## Calculated formation energy and volume per atom across crystals of space group Pm that contain nitrogen

Using PET-OMat-S in UPET, we calculated the formation energy and volume per atom of 6 crystals of space group Pm that contain nitrogen, and the results are listed below. For mean atomic mass, the formula is all that is needed, so this column is not a calculated property.

| crystal | mean atomic mass (u) | formation energy (eV/atom) | volume per atom (Å³) |
|---|---|---|---|
| ScAlN2 | 25 | -1.53 | 10.03 |
| ScAl3N4 | 23 | -1.46 | 11.55 |
| Si3Ge3N8 | 30 | -0.62 | 11.62 |
| Al2AsN | 36 | -0.60 | 16.20 |
| Ga2AsN | 57 | -0.13 | 17.24 |
| In2AsN | 80 | 0.08 | 22.17 |

The table spans volume per atom values from 10.03 Å³ for ScAlN2 up to 22.17 Å³ for In2AsN. The ranking by volume per atom and the ranking by formation energy are identical for every crystal in the table. A similar volume per atom does not guarantee a similar formation energy. For ScAl3N4 the values are 11.55 Å³ and -1.46 eV/atom, for Si3Ge3N8 they are 11.62 Å³ and -0.62 eV/atom. With one element replaced by its heavier group neighbour at each step, the volume per atom climbs throughout: Al2AsN 16.20 Å³, Ga2AsN 17.24 Å³, In2AsN 22.17 Å³.